GPAW was used with SCAN to calculate the density, volume per atom and density of states near the Fermi level of the 9 elemental crystals tabulated below.

| crystal | density (g/cm³) | volume per atom (Å³) | DOS within 0.2 eV of the Fermi level (states/eV per atom) |
|---|---|---|---|
| La (bcc) | 6.057 | 38.1 | 2.7 |
| Pd (P6_3/mmc) | 11.868 | 14.9 | 2.0 |
| Y (R-3m) | 4.488 | 32.9 | 1.7 |
| Pt (fcc) | 21.692 | 14.9 | 1.6 |
| Nb (hcp) | 8.385 | 18.4 | 1.3 |
| Tl (fcc) | 11.613 | 29.2 | 0.6 |
| In (hcp) | 7.344 | 26.0 | 0.4 |
| W (bcc) | 19.596 | 15.6 | 0.4 |
| Sn (diamond) | 5.650 | 34.9 | 0.1 |

Pt has the highest density of all entries, at 21.692 g/cm³. At the other end is Y, with 4.488 g/cm³. On the whole, volume per atom and density move in opposite directions: where the volume per atom is larger, the density tends to be lower. The trend does not hold for La and Y. Although La has the larger volume per atom of the two (38.1 Å³ versus 32.9 Å³), its density of 6.057 g/cm³ is higher than that of Y (4.488 g/cm³). With a mean atomic mass of 139 u against 89 u, La is the denser crystal, even though its volume per atom is larger than that of Y.